For 12 point defects in crystals that contain tin, the maximum shift of a host atom, outward shift of the neighbours and defect formation energy were computed at the r2SCAN+D3(BJ) level with the unnamed code. The table gives the results.

| crystal | crystal structure | defect | max. shift of a host atom (Å) | mean outward shift of neighbours (Å) | defect formation energy (eV) |
|---|---|---|---|---|---|
| MgSnO2 | Pm | Mg vacancy (site 1 of 3), cell of 23 atoms | 1.1 | 0.33 | 5.4 |
| SiGe2SnSe4S4 | Pm | S vacancy (next to 2 Ge and 1 Sn), cell of 23 atoms | 0.8 | 0.14 | 1.3 |
| HfSn3S8 | Cm | S vacancy (site 8 of 8), cell of 23 atoms | 0.6 | 0.03 | 2.1 |
| Ba2TiSnO6 | Fm-3m | O vacancy, cell of 29 atoms | 0.3 | 0.02 | 4.3 |
| Si3SnO8 | Immm | Si vacancy (site 1 of 2), cell of 47 atoms | 0.2 | 0.21 | 14.1 |
| PtSnSe2S2 | P3m1 | Sn-on-Se antisite (next to 3 Pt), cell of 24 atoms | 0.2 | -0.02 | 1.2 |
| TiSnSeS3 | P3m1 | Ti-on-Sn antisite (next to 6 S), cell of 36 atoms | 0.1 | -0.09 | -2.4 |
| Nb2Sn2SeS7 | P3m1 | S-on-Sn antisite (site 2 of 2), cell of 36 atoms | 0.1 | -0.11 | 3.0 |
| In2SnTe | I-42d | In-on-Sn antisite, cell of 32 atoms | 0.0 | -0.01 | 0.7 |
| Hf2TaSnS8 | P3m1 | Sn-on-Hf antisite (site 1 of 2), cell of 48 atoms | 0.0 | 0.03 | 4.4 |
| SnSeS | P-3m1 | Se-on-S antisite, cell of 24 atoms | 0.0 | 0.02 | 0.2 |
| HfSn2SeS5 | P3m1 | S-on-Se antisite, cell of 36 atoms | 0.0 | -0.02 | -0.3 |

As the defect formation energy grows, the outward shift of the neighbours tends to grow with it, though not in every case. Compare the S-on-Sn antisite in Nb2Sn2SeS7 and the Se-on-S antisite in SnSeS: the defect formation energy is 3.0 eV for the S-on-Sn antisite in Nb2Sn2SeS7 and 0.2 eV for the Se-on-S antisite in SnSeS, while the outward shift of the neighbours is -0.11 Å and 0.02 Å. Against the tendency, the outward shift of the neighbours of the S-on-Sn antisite in Nb2Sn2SeS7 is smaller. The 3 crystals that contain oxygen have a mean defect formation energy of 7.9 eV, the others one of 1.1 eV. No crystal in the table exceeds the defect formation energy of the Si vacancy in Si3SnO8, and none falls below that of the Ti-on-Sn antisite in TiSnSeS3.